For 8 crystals that contain sulfur, the table lists formation energy and mean nearest-neighbour distance. These are calculated values, obtained with rev-vdW-DF2 in Quantum ESPRESSO 7.5. Just to be clear, the mean atomic masses are not computed results but are simply derived from the formulae.

```
crystal           formation energy (eV/atom)  mean atomic mass (u)  mean nearest-neighbour distance (Å)
SiSbS3 (R-3)                          -0.497                  49.2                                2.289
PdPtSe2S2 (P-1)                       -0.303                  87.3                                2.309
AsS (Cmc2_1)                           0.023                  53.5                                2.384
TiMo3S8 (P-6m2)                       -1.100                  49.3                                2.414
TaWSeS3 (P3m1)                        -0.975                  90.0                                2.467
TaMoSe2S2 (P3m1)                      -0.925                  83.2                                2.506
Sn4TeSeS2 (Pm)                        -0.463                  93.2                                2.718
Pb2SeS (P4/mmm)                       -0.610                 131.4                                3.033
```

If you compare two crystals, the one with the larger mean nearest-neighbour distance usually has the higher mean atomic mass as well. There are exceptions, such as TiMo3S8 compared with PdPtSe2S2. The mean nearest-neighbour distance is larger for TiMo3S8, at 2.414 Å rather than 2.309 Å, and yet the mean atomic mass is lower, at 49.3 u rather than 87.3 u. The mean nearest-neighbour distance is largest for Pb2SeS, at 3.033 Å, and smallest for SiSbS3, at 2.289 Å.